## The density of states near the Fermi level and net spin moment per atom of films with (110) faces

We consider here 7 films with (110) faces, whose density of states near the Fermi level and net spin moment per atom were computed with AM05 in SIESTA 5.4.2 and are listed in the table that follows. The calculations start from structures that had been relaxed with PBE.

| crystal | crystal structure | film | DOS within 0.2 eV of the Fermi level (states/eV per atom) | net moment per atom (μB) |
|---|---|---|---|---|
| Fe2CoNi(110) | P4/mmm | 8.2 Å | 0.84 | 2.0 |
| FeNi2(110) | I4/mmm | 3.6 Å | 1.23 | 1.5 |
| Fe5Ni4Pt(110) | Pmmm | 8.4 Å | 0.92 | 1.7 |
| MnGa(110) | P4/mmm | 9.6 Å | 0.68 | 1.4 |
| Fe2NiRu(110) | P4/mmm | 6.3 Å | 1.71 | 1.8 |
| Mn3Zn2Al(110) | P4/mmm | 7.8 Å | 0.93 | 1.5 |
| FePd(110) | P4/mmm | 7.7 Å | 1.03 | 1.7 |

At 2.0 μB, the net spin moment per atom of Fe2CoNi(110) is the largest in the table, whereas that of MnGa(110), at 1.4 μB, is the smallest. As far as these crystals are concerned, the density of states near the Fermi level and the net spin moment per atom seem to vary independently. If one separates the 4 crystals that contain nickel from the others, the mean net spin moment per atom is 1.8 μB in the first group and 1.5 μB in the second.